We calculated the mean nearest-neighbour distance and phonon-limited resistivity at 300 K of 11 crystals of space group P-6m2 with PBEsol, using the unnamed plane-wave code, and collected the results in the table below.

```json
[
  {"crystal": "ZrHfN2", "mean nearest-neighbour distance (Å)": 2.260, "resistivity from phonons at 300 K (μΩ cm)": 14.83},
  {"crystal": "HfTi3N4", "mean nearest-neighbour distance (Å)": 2.135, "resistivity from phonons at 300 K (μΩ cm)": 18.67},
  {"crystal": "NbAlWC", "mean nearest-neighbour distance (Å)": 2.298, "resistivity from phonons at 300 K (μΩ cm)": 19.77},
  {"crystal": "TiTaAlC", "mean nearest-neighbour distance (Å)": 2.299, "resistivity from phonons at 300 K (μΩ cm)": 20.11},
  {"crystal": "ZrTi3N4", "mean nearest-neighbour distance (Å)": 2.139, "resistivity from phonons at 300 K (μΩ cm)": 20.22},
  {"crystal": "Nb3VN4", "mean nearest-neighbour distance (Å)": 2.166, "resistivity from phonons at 300 K (μΩ cm)": 21.14},
  {"crystal": "TiNbAlC", "mean nearest-neighbour distance (Å)": 2.303, "resistivity from phonons at 300 K (μΩ cm)": 22.42},
  {"crystal": "Nb5MoN6", "mean nearest-neighbour distance (Å)": 2.180, "resistivity from phonons at 300 K (μΩ cm)": 29.66},
  {"crystal": "Hf2TaN3", "mean nearest-neighbour distance (Å)": 2.239, "resistivity from phonons at 300 K (μΩ cm)": 34.47},
  {"crystal": "TiTa3N4", "mean nearest-neighbour distance (Å)": 2.184, "resistivity from phonons at 300 K (μΩ cm)": 36.59},
  {"crystal": "Zr2Mo3N5", "mean nearest-neighbour distance (Å)": 2.185, "resistivity from phonons at 300 K (μΩ cm)": 42.58}
]
```

Of all entries, Zr2Mo3N5 has the highest phonon-limited resistivity at 300 K (42.58 μΩ cm) and ZrHfN2 the lowest phonon-limited resistivity at 300 K (14.83 μΩ cm). Sorting by mean nearest-neighbour distance leaves the phonon-limited resistivity at 300 K scattered without a visible pattern. Nb5MoN6 and Zr2Mo3N5 are almost level in mean nearest-neighbour distance, at 2.180 Å and 2.185 Å. In phonon-limited resistivity at 300 K they are well apart, at 29.66 μΩ cm and 42.58 μΩ cm.

Some of these crystals exist only on paper. Whether the others can all be made is not something these calculations show.